Listed below are the distance to the site's neighbours, substitution energy and change in volume per atom of 9 silver-doped crystals, as calculated with PET-OMat-S in UPET 0.3.1.

| crystal | crystal structure | defect | mean distance to neighbours (Å) | substitution energy (eV) | change in volume (%) |
|---|---|---|---|---|---|
| LiBi | P4/mmm | Ag-doped, cell of 32 atoms | 3.15 | 0.13 | −2.2 |
| BaCu2As2 | I4/mmm | Ag-doped, cell of 25 atoms | 2.65 | 0.26 | 1.1 |
| Al2Cu | CdI2 type | Ag-doped, cell of 27 atoms | 2.78 | 0.34 | 1.6 |
| HgS | zinc blende | Ag-doped, cell of 54 atoms | 2.54 | 0.43 | −0.5 |
| Mg2Ge | antifluorite | Ag-doped, cell of 48 atoms | 2.85 | 0.48 | −0.1 |
| TiVSiGe | Pmm2 | Ag-doped, cell of 32 atoms | 2.83 | 1.87 | 0.6 |
| TiSi | Pnma | Ag-doped, cell of 32 atoms | 2.67 | 2.31 | 1.7 |
| CoNi2RuSi8 | Cmmm | Ag-doped, cell of 24 atoms | 2.54 | 2.68 | 3.5 |
| TiZnO3 | R-3 | Ag-doped, cell of 40 atoms | 2.32 | 3.32 | 2.0 |

A broad positive relation between change in volume per atom and substitution energy is seen: the crystals with a larger change in volume per atom mostly show a higher substitution energy. An exception to this tendency is provided by Ag-doped BaCu2As2 and Ag-doped HgS: Ag-doped BaCu2As2 has the larger change in volume per atom of the two (1.1 % against −0.5 %), yet its substitution energy (0.26 eV) is lower than that of Ag-doped HgS (0.43 eV). A further exception is given by Ag-doped Al2Cu and Ag-doped Mg2Ge: Ag-doped Al2Cu has the larger change in volume per atom (1.6 % against −0.1 %), yet its substitution energy of 0.34 eV is lower than that of Ag-doped Mg2Ge (0.48 eV).

Only neutral defects are considered, with energies referred to the pure elements as the source and sink of atoms.